Using VASP at the mBJ level, I obtained the minimum direct gaps for 11 crystals that contain zirconium, as tabulated below. The structures used here had been relaxed beforehand with HSE06, a different method. Note on the mass column: these values follow from the formulas and were not computed.

| crystal | mean atomic mass (u) | minimum direct gap (eV) |
|---|---|---|
| ZrSiO4 (F-43m) | 30.6 | 6.7 |
| Li8ZrSnO8 (Amm2) | 21.9 | 5.2 |
| ZrO2 (I4_1/amd) | 41.1 | 5.1 |
| CaZrO3 (I4/mcm) | 35.9 | 4.8 |
| ZrO2 (P2_1/c) | 41.1 | 4.7 |
| SrZrO3 (I4/mcm) | 45.4 | 4.7 |
| ZrO2 (rutile) | 41.1 | 4.6 |
| Zr3TiO8 (I-42m) | 37.5 | 4.5 |
| Ba3ZrTi2O9 (P-3m1) | 49.5 | 3.2 |
| ZrGeO3 (cubic perovskite) | 42.4 | 2.6 |
| Zr2Hf2SeS7 (Cm) | 70.2 | 1.1 |

Of all entries, ZrSiO4 has the largest minimum direct gap (6.7 eV) and Zr2Hf2SeS7 the smallest (1.1 eV). A higher mean atomic mass mostly goes along with a smaller minimum direct gap in this set. Compare SrZrO3 and Zr3TiO8. The mean atomic mass of SrZrO3 is higher (45.4 u against 37.5 u), but its minimum direct gap is larger (4.7 eV against 4.5 eV), contrary to the tendency.